# Calculated volume per atom and band gap of crystals with the spinel structure

The following table contains calculated values of the volume per atom and band gap for 10 crystals with the spinel structure. The calculations were carried out in VASP 6.6.1 with SCAN. The mean atomic mass in the table is not a result of the calculations but follows from the formula.

| crystal | volume per atom (Å³) | band gap (eV) | mean atomic mass (u) |
|---|---|---|---|
| MgTi2O4 | 10.8 | 0.000 | 26 |
| Al2CdTe4 | 29.2 | 1.073 | 97 |
| CaCo2S4 | 18.4 | 1.498 | 41 |
| In2CdS4 | 23.1 | 1.716 | 67 |
| Al2CdSe4 | 22.8 | 1.975 | 69 |
| MgIn2O4 | 12.7 | 2.522 | 45 |
| ZrSi2N4 | 10.0 | 3.541 | 29 |
| Si2GeN4 | 8.7 | 3.649 | 26 |
| MgGa2O4 | 10.3 | 4.014 | 33 |
| MgSc2O4 | 11.9 | 4.436 | 25 |

Al2CdTe4 is found to have the largest volume per atom in the table (29.2 Å³), while Si2GeN4 has the smallest (8.7 Å³). Crystals with a larger volume per atom mostly have a higher mean atomic mass as well. MgSc2O4 and ZrSi2N4 run against this tendency. Although MgSc2O4 has the larger volume per atom (11.9 Å³, compared with 10.0 Å³ for ZrSi2N4), its mean atomic mass of 25 u is lower than the 29 u of ZrSi2N4. Averaged over the 3 crystals that contain cadmium, the volume per atom is 25.0 Å³, and averaged over the others, 11.8 Å³.